Listed below are 9 crystals of space group I-42m with their elastic constant C11, lattice parameter a and minimum optical phonon frequency. The values were calculated in the unnamed code at the PBE level.

\begin{tabular}{lrrr}
\hline
crystal & C11 (GPa) & a (Å) & min. optical phonon at Γ (cm⁻¹) \\
\hline
Be3CoO4 & 284.6 & 4.051 & 241.40 \\
MgBe3O4 & 277.3 & 4.066 & 338.10 \\
CaBe3O4 & 267.6 & 4.408 & 240.65 \\
Be3HgO4 & 250.8 & 4.283 & 142.07 \\
GaCd2CuS4 & 79.4 & 5.611 & 63.27 \\
NiPb3P4 & 70.2 & 5.926 & 52.10 \\
CdAg2GeSe4 & 58.1 & 5.973 & 29.45 \\
Li2CdGeSe4 & 50.4 & 5.869 & 54.79 \\
Na3BiO4 & 48.2 & 5.244 & 135.35 \\
\hline
\end{tabular}

In most cases, a larger lattice parameter a went with a lower minimum optical phonon frequency. The tendency did not hold for MgBe3O4 and Be3CoO4. MgBe3O4 had a lattice parameter a of 4.066 Å and a minimum optical phonon frequency of 338.10 cm⁻¹, while Be3CoO4 had 4.051 Å and 241.40 cm⁻¹, so the larger lattice parameter a came with the higher minimum optical phonon frequency. The minimum optical phonon frequency ranged from 29.45 cm⁻¹ for CdAg2GeSe4 to 338.10 cm⁻¹ for MgBe3O4. Averaged over the 4 crystals that contain beryllium, the minimum optical phonon frequency was 240.56 cm⁻¹. For the rest it was 66.99 cm⁻¹. These calculations did not establish that all of the crystals can be made. Some of them have been described only on paper.